Table of minimum direct gap, mean nearest-neighbour distance and surface energy for films that contain magnesium

The following data cover 15 films that contain magnesium. Their minimum direct gap, mean nearest-neighbour distance and surface energy were calculated with r2SCAN, using the unnamed plane-wave code.

```
crystal            crystal structure    film  minimum direct gap (eV)  mean nearest-neighbour distance (Å)  surface energy (J/m²)
Mg3N2(10-10)                P6_3/mmc   9.0 Å                    0.629                                2.043                    1.4
MgZnO2(10-10)                   R-3m   4.3 Å                    1.229                                1.887                    2.1
BaMg2As2(11-20)                P-3m1   8.9 Å                    1.710                                2.749                    0.7
MgHgTe2(110)                   I-42d   6.8 Å                    1.868                                2.759                    0.3
Mg3ZnO4(11-20)                  R-3m   6.0 Å                    2.018                                1.989                    2.2
SrMg2As2(10-11)                P-3m1  10.1 Å                    2.043                                2.739                    0.6
MgZn3O4(11-20)                   R3m   6.4 Å                    2.102                                1.898                    1.2
Mg2AlAgS4(100)                 I-42m  11.3 Å                    2.141                                2.302                    0.9
MgHgS2(010)                       Cm   8.2 Å                    2.196                                2.422                    0.4
Mg2Cd3Te3Se2(010)                 Cm   8.9 Å                    2.326                                2.636                    0.3
MgCdSe2(11-20)                   R3m  10.8 Å                    2.351                                2.558                    0.5
MgHfIn2O6(11-20)               P-3m1   3.5 Å                    2.570                                2.027                    0.7
MgZnSe2(11-20)                   R3m  12.4 Å                    2.682                                2.453                    0.5
Mg2V2O7(110)                    C2/m   5.0 Å                    3.168                                1.760                    0.7
MgSe(11-20)                 wurtzite   4.2 Å                    3.865                                2.498                    0.5
```

There is a general tendency for a larger mean nearest-neighbour distance to be accompanied by a lower surface energy. One departure from the tendency involves BaMg2As2(11-20) and MgHgS2(010). Although BaMg2As2(11-20) has the larger mean nearest-neighbour distance of the two, at 2.749 Å against 2.422 Å, its surface energy of 0.7 J/m² is higher than the 0.4 J/m² of MgHgS2(010).